For 10 crystals that contain iodine, the table lists minimum direct gaps. These are calculated values, obtained with PBEsol+D3 in GPAW 26.7.0. I should mention that the crystal structures were relaxed beforehand with PBE, not with the method used here. The mean atomic masses come straight from the chemical formulae rather than from the calculations.

| crystal | minimum direct gap (eV) | mean atomic mass (u) |
|---|---|---|
| LiI (wurtzite) | 4.2 | 67 |
| CaMgI2F2 (R-3m) | 3.3 | 59 |
| CaZnI2F2 (R-3m) | 3.0 | 66 |
| CaCdI2F2 (R-3m) | 2.7 | 74 |
| AgI (wurtzite) | 1.2 | 117 |
| AgI (zinc blende) | 1.2 | 117 |
| Zn2As3I (C2/c) | 1.1 | 80 |
| CuI (wurtzite) | 0.7 | 95 |
| Hg2As3I (C2/c) | 0.7 | 125 |
| Ag6TeSI2 (C2) | 0.4 | 106 |

There is a general tendency for the minimum direct gap to be smaller where the mean atomic mass is higher. The trend breaks down for AgI (wurtzite) and CuI. Although AgI (wurtzite) has the higher mean atomic mass of the two (117 u and 95 u), its minimum direct gap is larger than that of CuI (1.2 eV and 0.7 eV).

Of all the crystals here, LiI has the largest minimum direct gap (4.2 eV) and Ag6TeSI2 the smallest (0.4 eV). The 3 crystals that contain calcium have a mean minimum direct gap of 3.0 eV, compared with 1.4 eV for the rest.